**Summary: maximum zone-centre phonon frequency without LO shift, band gap and volume per atom of crystals of space group Pnma**

Using VASP with PBEsol, I calculated the maximum zone-centre phonon frequency without LO shift, band gap and volume per atom of 9 crystals of space group Pnma, and these are the values.

```
crystal	max. phonon at Γ, no LO shift (cm⁻¹)	band gap (eV)	volume per atom (Å³)
FeB2	945.2	0.44	7.0
LiO	876.0	1.95	8.1
ZnSiO3	815.6	3.73	8.3
MgCuP	337.0	0.00	14.5
TaPtSi	433.6	0.00	14.9
PtGe	252.2	0.00	16.2
NiSn	221.9	0.00	16.2
HfWSi	420.6	0.00	16.2
TlAgSe	161.3	0.39	23.4
```

Most crystals with a higher maximum zone-centre phonon frequency without LO shift have a smaller volume per atom. This does not hold for TaPtSi and MgCuP. With 433.6 cm⁻¹ against 337.0 cm⁻¹, TaPtSi has the higher maximum zone-centre phonon frequency without LO shift, yet its volume per atom is larger: 14.9 Å³ against 14.5 Å³. The highest maximum zone-centre phonon frequency without LO shift I found is that of FeB2 (945.2 cm⁻¹). The lowest maximum zone-centre phonon frequency without LO shift is that of TlAgSe (161.3 cm⁻¹).